Log entry: minimum direct gaps of crystals that contain gallium

I calculated the minimum direct gaps of 9 crystals that contain gallium with revTPSS in VASP 6.6.1, and the table below lists the results. Geometries: relaxed earlier with PBEsol, then kept fixed for these calculations. The mean atomic mass is fixed by the formula, so it is not part of the calculated results.

\begin{tabular}{lrrr}
\hline
crystal & structure & mean atomic mass (u) & minimum direct gap (eV) \\
\hline
AlGaIn2As4 & Pm & 78.3 & 0.45 \\
AlGaIn2As4 & Cm & 78.3 & 0.35 \\
YAlGa2N4 & Pm & 38.9 & 1.79 \\
Sc2GaN3 & Immm & 33.6 & 1.71 \\
AlGa3O6 & R3 & 33.2 & 3.58 \\
VGaO4 & Cmmm & 30.8 & 0.54 \\
Sc3GaO6 & R3 & 30.1 & 4.66 \\
Sc2AlGaO6 & R3 & 28.3 & 4.90 \\
ScAl2GaO6 & R3 & 26.5 & 4.89 \\
\hline
\end{tabular}

Of all rows, Sc2AlGaO6 shows the largest minimum direct gap, at 4.90 eV. The smallest minimum direct gap belongs to AlGaIn2As4 (Cm), at 0.35 eV. Where the mean atomic mass is higher, the minimum direct gap is usually smaller. The rule is not strict. I note YAlGa2N4 as an exception. Against VGaO4, it has the higher mean atomic mass (38.9 u against 30.8 u), while its minimum direct gap is larger (1.79 eV against 0.54 eV). Mean minimum direct gap: 4.04 eV over the 4 crystals that contain scandium, 1.34 eV over all others.